The table gives lattice parameter a and band gap for 11 crystals of space group P-3m1 that contain sulfur, calculated with rev-vdW-DF2 in Quantum ESPRESSO 7.5.

| crystal | a (Å) | band gap (eV) |
|---|---|---|
| WMoS4 | 3.17 | 0.86 |
| ReSeS | 3.18 | 0.00 |
| MoSeS | 3.23 | 0.00 |
| TiTaS4 | 3.37 | 0.00 |
| ZrW2S6 | 3.38 | 0.00 |
| Mo2Te3S | 3.45 | 0.00 |
| PtSnS4 | 3.64 | 0.53 |
| HfSeS | 3.68 | 0.59 |
| SnSeS | 3.78 | 0.68 |
| Sb2S3 | 3.91 | 0.40 |
| In4GeTe6S | 4.23 | 0.00 |

The smallest lattice parameter a is that of WMoS4, 3.17 Å. The largest is that of In4GeTe6S, 4.23 Å. Knowing the band gap of a crystal in this table says little about its lattice parameter a.